**Calculated mean nearest-neighbour distance and shear modulus of crystals of space group C2/m**

For 9 crystals of space group C2/m, the mean nearest-neighbour distance and shear modulus were calculated with PET-OMat-S+D3(BJ) using UPET, and the results are collected below.

```
crystal	mean nearest-neighbour distance (Å)	shear modulus (GPa)
Na2GaCoO4	2.0539	84.4
ScAlInN3	2.1497	128.7
K2MgMnF6	2.1901	27.5
Y2ScGaN4	2.2580	91.5
PtSnSe2S2	2.4864	22.4
Zr4HfPtS12	2.4975	21.5
CaCdCl4	2.6771	9.2
CaCdBr4	2.8263	8.2
CaCdI4	3.0372	6.6
```

The mean nearest-neighbour distance is usually smaller where the shear modulus is higher. Compared with Na2GaCoO4, ScAlInN3 has a higher shear modulus (128.7 GPa versus 84.4 GPa) and yet a larger mean nearest-neighbour distance (2.1497 Å versus 2.0539 Å).

Whether each of these crystals can actually be made is not settled by such calculations, and some are known only in theory.